For each of 15 films with (11-20) faces, the table gives the minimum direct gap, ionisation energy and surface energy as calculated with PBEsol in VASP.

| crystal | crystal structure | film | minimum direct gap (eV) | ionisation energy (eV) | surface energy (J/m²) |
|---|---|---|---|---|---|
| Y2SeC(11-20) | R-3m | 3.7 Å | 1.1 | 3.39 | 1.1 |
| KMgAs(11-20) | P6_3mc | 4.5 Å | 1.0 | 3.00 | 0.4 |
| Al5Sb4As(11-20) | R3m | 8.6 Å | 1.1 | 4.97 | 0.6 |
| GaInSbP(11-20) | R3m | 6.4 Å | 0.5 | 4.90 | 0.6 |
| MgZnCdO3(11-20) | P3m1 | 8.3 Å | 1.3 | 5.62 | 0.9 |
| Hg2PBr(11-20) | R3m | 8.6 Å | 1.2 | 5.32 | 0.1 |
| ZrZnO3(11-20) | R3c | 7.9 Å | 3.2 | 6.49 | 1.2 |
| NaSbTeSe(11-20) | R3m | 4.2 Å | 1.8 | 4.51 | 0.2 |
| CdZnS2(11-20) | R3m | 9.8 Å | 1.9 | 6.05 | 0.4 |
| MgCdTeS(11-20) | P3m1 | 8.6 Å | 1.9 | 5.85 | 0.3 |
| Cd3TeSeS(11-20) | P3m1 | 8.7 Å | 1.4 | 5.57 | 0.3 |
| Al2O3(11-20) | R-3c | 9.5 Å | 3.3 | 7.00 | 2.2 |
| GaIn4As5(11-20) | R3m | 4.2 Å | 1.6 | 5.15 | 0.5 |
| ZnSiSb2(11-20) | R3m | 4.3 Å | 0.7 | 5.10 | 0.4 |
| Al3GaInP5(11-20) | R3m | 3.9 Å | 2.1 | 5.83 | 0.7 |

Of all the entries, Al2O3(11-20) has the largest minimum direct gap, at 3.3 eV. The smallest minimum direct gap, 0.5 eV, is found for GaInSbP(11-20). The minimum direct gap and the ionisation energy broadly move together: crystals with a larger minimum direct gap generally have a higher ionisation energy. For NaSbTeSe(11-20) and Hg2PBr(11-20) the order is different: NaSbTeSe(11-20) has the larger minimum direct gap (1.8 eV versus 1.2 eV), while its ionisation energy (4.51 eV) is lower than that of Hg2PBr(11-20) (5.32 eV).